I calculated the densities of states near the Fermi level of 7 crystals that contain cobalt with vdW-DF in SIESTA and list the results in the table below. For the crystal structures, I relied on a prior relaxation performed with PBEsol. I list the mean atomic mass for reference. It follows from the chemical formula rather than from the calculations.

```
crystal	mean atomic mass (u)	DOS within 0.2 eV of the Fermi level (states/eV per atom)
CoNi2Si6 (P-3m1)	38.31	0.18
CoNiIrSi6 (P3m1)	53.15	0.24
CoNiRuSi6 (P3m1)	43.02	0.35
CoNiOsSi6 (P3m1)	52.93	0.36
CoNiSn (P3m1)	78.78	0.86
Fe4Co2NiPd (P4mm)	63.29	0.92
Fe3Co2Ni (P4/mmm)	57.35	1.02
```

A higher density of states near the Fermi level mostly goes along with a higher mean atomic mass in this set. An exception: Fe3Co2Ni has a higher density of states near the Fermi level than CoNiSn (1.02 states/eV per atom against 0.86 states/eV per atom), yet its mean atomic mass of 57.35 u is lower than the 78.78 u of CoNiSn.